### Volume per atom and density in crystals that contain silicon

Calculations with PET-OMat-S+D3(BJ) in UPET gave the volume per atom and density of 8 crystals that contain silicon. The table shows the results.

```json
[
  {"crystal": "ScAuSi", "structure": "half-Heusler", "volume per atom (Å³)": 19.1, "density (g/cm³)": 7.81},
  {"crystal": "SiPbC2", "structure": "P6_3mc", "volume per atom (Å³)": 14.0, "density (g/cm³)": 7.66},
  {"crystal": "SnSiO4", "structure": "P2_1/c", "volume per atom (Å³)": 9.9, "density (g/cm³)": 5.86},
  {"crystal": "YInSiGeO7", "structure": "P1", "volume per atom (Å³)": 13.1, "density (g/cm³)": 4.80},
  {"crystal": "Si2GeO6", "structure": "C222", "volume per atom (Å³)": 14.7, "density (g/cm³)": 2.82},
  {"crystal": "KSi2BO6", "structure": "P2_12_12_1", "volume per atom (Å³)": 12.3, "density (g/cm³)": 2.72},
  {"crystal": "ZrSi2O6", "structure": "C222", "volume per atom (Å³)": 17.2, "density (g/cm³)": 2.61},
  {"crystal": "SiO2", "structure": "P6_3/mmc", "volume per atom (Å³)": 17.2, "density (g/cm³)": 1.94}
]
```

The volume per atom and the density show no clear relation in this table. The mean atomic mass, in u, divided by the volume per atom, in Å³, gives the density. Multiplying by 1.6605 expresses it in g/cm³. In this table, the volume per atom of ScAuSi is the largest, at 19.1 Å³. That of SnSiO4 is the smallest, at 9.9 Å³.